A table of electron affinity, ionisation energy and minimum direct gap for films with (100) faces

Below are the electron affinity, ionisation energy and minimum direct gap of 7 films with (100) faces, obtained from LDA calculations in SIESTA. Structural relaxation preceded these calculations and used PBE.

```
crystal        crystal structure             film  electron affinity (eV)  ionisation energy (eV)  minimum direct gap (eV)
Mg3ZnO4(100)              I4/mmm            6.4 Å                     2.6                    5.09                    2.979
HfO2(100)                 Pca2_1           13.2 Å                     3.3                    7.25                    3.958
ZrO2(100)                 Pca2_1           10.6 Å                     3.7                    7.28                    3.579
Ge3Sn(100)                Pmn2_1  8.4 Å, H-capped                     3.7                    4.80                    1.098
Li3PS4(100)                I-42m           14.0 Å                     3.8                    5.67                    1.913
TiWO5(100)                Pmn2_1            3.8 Å                     4.6                    7.12                    2.553
NaAg4Br5(100)               C2/m           17.9 Å                     5.5                    6.18                    0.715
```

Crystals with a larger minimum direct gap tend to have a smaller electron affinity. TiWO5(100) is an exception: its minimum direct gap is larger than that of Ge3Sn(100) (2.553 eV against 1.098 eV), yet its electron affinity is larger (4.6 eV against 3.7 eV). The minimum direct gap ranges from 0.715 eV for NaAg4Br5(100) to 3.958 eV for HfO2(100).